**Calculated volume per atom, Poisson's ratio and shear modulus of crystals that contain tin**

For 16 crystals that contain tin, the volume per atom, Poisson's ratio and shear modulus were calculated with SevenNet-0 using SevenNet, and the results are collected in the table below. The calculations do not produce the mean atomic mass, which is determined by the formula of each crystal.

| crystal | structure | volume per atom (Å³) | mean atomic mass (u) | Poisson's ratio | shear modulus (GPa) |
|---|---|---|---|---|---|
| NiCu2Sn | P2_1/m | 13.76 | 76.12 | 0.4244 | 20 |
| In6IrSn2O8 | Fm-3m | 16.68 | 73.33 | 0.4026 | 20 |
| CaCu2Sn2 | C2/m | 21.64 | 80.92 | 0.3884 | 14 |
| Si3GeSn6 | Cm | 29.58 | 86.91 | 0.3629 | 15 |
| LiFeSnO4 | I-4m2 | 11.66 | 35.07 | 0.3537 | 36 |
| MoSnPbO6 | P312 | 15.14 | 57.54 | 0.3373 | 28 |
| Si3SnC4 | R3m | 12.56 | 31.38 | 0.3288 | 17 |
| SnO2 | P3_221 | 17.68 | 50.24 | 0.3204 | 8 |
| Ti2NbSnO8 | Imm2 | 11.62 | 36.28 | 0.3153 | 78 |
| MoSnS4 | Imma | 22.64 | 57.15 | 0.3060 | 13 |
| ZrSiGeSnO8 | Pm | 10.85 | 36.55 | 0.2978 | 99 |
| Ti3SnPb2O9 | P-3m1 | 12.47 | 54.71 | 0.2925 | 82 |
| BaSnSO2 | P4/mmm | 18.40 | 64.02 | 0.2744 | 53 |
| CaSnO3 | cubic perovskite | 13.45 | 41.36 | 0.2616 | 86 |
| Sr3HfSn2O9 | P4/mmm | 14.02 | 54.85 | 0.2589 | 84 |
| Si2GeSnO8 | P-1 | 9.48 | 31.29 | 0.2572 | 130 |

The shear modulus ranges from 8 GPa for SnO2 to 130 GPa for Si2GeSnO8. On the whole, the volume per atom tends to fall as the shear modulus rises. BaSnSO2 and Si3SnC4 go against this tendency. BaSnSO2 has the higher shear modulus (53 GPa against 17 GPa), yet its volume per atom is larger (18.40 Å³ against 12.56 Å³). The 11 crystals that contain oxygen have a mean shear modulus of 64 GPa, compared with 16 GPa for the rest.